The 7 crystals of space group P-43m that contain phosphorus in the following table were each treated with PBE in Quantum ESPRESSO 7.5, and the table shows the calculated shear modulus, band gap and lattice parameter a.

| crystal | shear modulus (GPa) | band gap (eV) | a (Å) |
|---|---|---|---|
| GaIn3P4 | 34.56 | 0.616 | 5.847 |
| In3BP4 | 39.55 | 0.476 | 5.604 |
| Al4AsP3 | 45.28 | 1.308 | 5.561 |
| Al3GaP4 | 48.09 | 1.668 | 5.505 |
| Al3BP4 | 59.19 | 1.047 | 5.275 |
| B4P3N | 182.25 | 0.622 | 4.339 |
| B4PN3 | 261.90 | 1.727 | 3.896 |

The highest shear modulus here is that of B4PN3, 261.90 GPa, and the lowest is found for GaIn3P4, 34.56 GPa. Ranking the crystals by shear modulus gives precisely the opposite order to ranking them by lattice parameter a. The mean shear modulus is 135.72 GPa among the 4 crystals that contain boron and 42.64 GPa among the remainder.